For 9 crystals of space group Fm-3m that contain platinum, the elastic constant C11, lattice parameter a and Poisson's ratio were calculated with PET-OMat-S, using UPET. The results are given in the following table.

```
crystal   C11 (GPa)   a (Å)  Poisson's ratio
Pt7Sb           229   8.040           0.4262
AuPt7           265   7.973           0.4109
AgPt7           269   7.956           0.3854
CoPt7           277   7.859           0.3703
MnNi6Pt         270   7.216           0.3016
Co7Pt           246   7.189           0.2700
Rb2PtCl6         22  10.232           0.2656
K2PtCl6          22  10.011           0.2574
Cs2PtCl6         19  10.582           0.2556
```

In general, the elastic constant C11 is lower where the lattice parameter a is larger. Compared with Co7Pt, AgPt7 has a larger lattice parameter a, 7.956 Å against 7.189 Å. Its elastic constant C11, however, is higher: 269 GPa against 246 GPa. The highest elastic constant C11 in the table is that of CoPt7, at 277 GPa, and the lowest is that of Cs2PtCl6, at 19 GPa. The mean elastic constant C11 is 21 GPa among the 3 crystals that contain chlorine and 259 GPa among the remainder.